Table of formation energy and net spin moment per atom for crystals of four elements

We ran PBE calculations in VASP on 9 crystals of four elements, and the table shows the resulting formation energy and net spin moment per atom.

| crystal | formation energy (eV/atom) | net moment per atom (μB) |
|---|---|---|
| NiCuAgPd (Cm) | 0.096 | 0.10 |
| YMn6Ge5Sn (P-6m2) | −0.286 | 0.91 |
| ScZrCoGe4 (Cmcm) | −0.570 | 0.00 |
| La2InFeNi (Pbam) | −0.275 | 0.00 |
| K2LiCoP2 (Ibam) | −0.402 | 0.00 |
| Ba2MnAsP (Cmc2_1) | −0.801 | 0.00 |
| TiAl2Co4W (P4/mmm) | −0.338 | 0.48 |
| ZnCoNiO4 (Imma) | −1.115 | 0.14 |
| Zr6Mn7Ga8Ge8 (I4/mmm) | −0.334 | 0.02 |

The formation energy does not follow the net spin moment per atom in any recognisable pattern across this set. These results say nothing about whether every crystal listed here can be synthesised, and some are known only from calculations.